Calculated maximum atomic spin moment and work function of films that contain manganese

Below are the maximum atomic spin moment and work function of 7 films that contain manganese. They come from r2SCAN calculations in the unnamed plane-wave code. The structures come from an earlier relaxation with PBE.

```
crystal             crystal structure                     film  max. spin moment of an atom (μB)  work function (eV)
MnFeB8(110)                      P2/m                    5.0 Å                              0.88                 5.1
Mn2WB4(010)                      Immm                    6.2 Å                              3.18                 5.0
MnFe2Co3(110)                       –  12 Å, Mn at the surface                              3.71                 4.7
Mn3Ga2InNi6(10-10)              P-3m1                   10.8 Å                              3.98                 4.3
MnSn2Te6(001)                       –   8 Å, Sn at the surface                              3.51                 5.1
Ti2MnTe6(001)                       –   8 Å, Ti at the surface                              3.54                 5.0
Mn2Fe3Ni5(101)                      –  10 Å, Mn at the surface                              3.76                 4.7
```

The work function largely runs against the maximum atomic spin moment. Crystals with a larger maximum atomic spin moment mostly show a smaller work function. An exception is MnSn2Te6(001). Its maximum atomic spin moment of 3.51 μB is larger than the 3.18 μB of Mn2WB4(010). Its work function of 5.1 eV is larger than the 5.0 eV of Mn2WB4(010). The maximum atomic spin moment is largest for Mn3Ga2InNi6(10-10), at 3.98 μB, and smallest for MnFeB8(110), at 0.88 μB.